This table gives the maximum atomic spin moment and density of states near the Fermi level of 6 crystals that contain bromine. The figures were calculated, using LDA within SIESTA. The crystal structures had been relaxed beforehand with a different method, rVV10.

| crystal | structure | max. spin moment of an atom (μB) | DOS within 0.2 eV of the Fermi level (states/eV per atom) |
|---|---|---|---|
| RuPBr | P-6m2 | 0.0 | 1.8 |
| MnFePBr | Pmm2 | 2.5 | 0.7 |
| TiCrBr2O2 | Pmm2 | 3.1 | 0.7 |
| Mg2FeBr5Cl | P3m1 | 3.5 | 0.4 |
| FeNi2Br5Cl | P3m1 | 3.5 | 0.5 |
| Cd2FeBr5Cl | P3m1 | 3.5 | 0.5 |

As a general trend, a crystal with a larger maximum atomic spin moment tends to have a lower density of states near the Fermi level.